**Values of ionisation energy, electron affinity and minimum direct gap for a set of sheets that contain sulfur**

Below are the ionisation energy, electron affinity and minimum direct gap of 10 sheets that contain sulfur. None of these numbers comes from experiment. They were all calculated in VASP 6.6.1 at the optB88-vdW level. The crystal structures were relaxed beforehand, with PBE+D3(BJ).

| crystal | form | ionisation energy (eV) | electron affinity (eV) | minimum direct gap (eV) |
|---|---|---|---|---|
| GaS | single layer | 6.55 | 4.053 | 2.613 |
| WS2 | 2 layers | 5.54 | 4.184 | 1.889 |
| MoS2 | turned 180°, S over Mo | 5.68 | 4.476 | 1.753 |
| WSeS | 4 layers | 4.71 | 3.866 | 1.742 |
| WMoS4 | 2 layers | 5.62 | 4.427 | 1.656 |
| Mo2SeS3 | 2 layers | 5.22 | 4.186 | 1.581 |
| ZrHfS4 | single layer | 6.59 | 5.473 | 1.134 |
| PtSnS4 | 3 layers | 6.23 | 5.368 | 0.987 |
| Bi2S2O | single layer | 5.27 | 4.290 | 0.983 |
| SnSeS | 5 layers | 6.30 | 5.601 | 0.863 |

The electron affinity and the minimum direct gap tend to move in opposite directions in this table. A crystal with a larger electron affinity will most often have a smaller minimum direct gap. A few may break the pattern. Not every pair follows the trend. For MoS2 the electron affinity is 4.476 eV and the minimum direct gap is 1.753 eV. For Mo2SeS3 they are 4.186 eV and 1.581 eV. So MoS2 has the larger electron affinity, but its minimum direct gap is larger. Which crystal has the largest electron affinity? It is SnSeS, at 5.601 eV. The smallest belongs to WSeS, at 3.866 eV. Split the table in two. The 3 crystals that contain tungsten have a mean electron affinity of 4.159 eV. The others have a mean of 4.778 eV.